**Crystals of space group I-4 that contain sulfur compared by formation energy, density and lattice parameter a**

Listed below are 8 crystals of space group I-4 that contain sulfur, each with its formation energy, density and lattice parameter a, all calculated with SevenNet-l3i5 as implemented in SevenNet 0.13.0.

```
crystal    formation energy (eV/atom)  density (g/cm³)   a (Å)
ZnSO4                          -1.430              2.8  5.0493
AlGaCu2S4                      -0.705              3.9  5.3452
ZnAl2S4                        -1.026              2.8  5.3578
ZnGa2S4                        -0.736              3.7  5.3676
GaInCu2S4                      -0.538              4.5  5.4487
YGaCu2S4                       -0.870              4.0  5.4906
ZnIn2S4                        -0.638              4.0  5.5643
ZrHf2TiS8                      -1.261              5.1  6.2069
```

The lattice parameter a is largest for ZrHf2TiS8, at 6.2069 Å, and smallest for ZnSO4, at 5.0493 Å. A higher density is, for the most part, accompanied by a larger lattice parameter a. One departure concerns GaInCu2S4 and ZnIn2S4. With a density of 4.5 g/cm³, GaInCu2S4 exceeds ZnIn2S4 (4.0 g/cm³), while its lattice parameter a, at 5.4487 Å, is smaller than that of ZnIn2S4, at 5.5643 Å. The 4 crystals that contain zinc have a mean lattice parameter a of 5.3347 Å, compared with 5.6228 Å for the remainder. In the series ZnAl2S4 5.3578 Å, ZnGa2S4 5.3676 Å, ZnIn2S4 5.5643 Å, a single element is replaced by the next one down its group, and the lattice parameter a rises at each step.